The minimum optical phonon frequency and mean nearest-neighbour distance of crystals of space group P4mm

For 13 crystals of space group P4mm, the table gives the minimum optical phonon frequency and mean nearest-neighbour distance as calculated with rev-vdW-DF2 in VASP.

| crystal | min. optical phonon at Γ (cm⁻¹) | mean nearest-neighbour distance (Å) |
|---|---|---|
| LiAsO2 | −131 | 1.93 |
| PtGeO2 | −68 | 2.08 |
| Ge4TeSe3 | −62 | 2.65 |
| SnPbO3 | −60 | 2.15 |
| Al2TlSbC | 40 | 2.30 |
| ZnSnS2 | 63 | 2.51 |
| CdGeO2 | 78 | 2.12 |
| Hf2Si2SeS | 96 | 2.64 |
| SnPbO2 | 98 | 2.26 |
| CdSnO2 | 112 | 2.22 |
| CuSnO2 | 150 | 2.03 |
| Fe2SeS | 186 | 2.19 |
| MgSnO2 | 196 | 2.06 |

The mean nearest-neighbour distance of Ge4TeSe3, 2.65 Å, is the largest in the table, and that of LiAsO2, 1.93 Å, is the smallest. No clear relation between minimum optical phonon frequency and mean nearest-neighbour distance emerges from the table.

Imaginary phonon frequencies are listed in the table as negative values. Where they occur, the structure is not stable in the given form.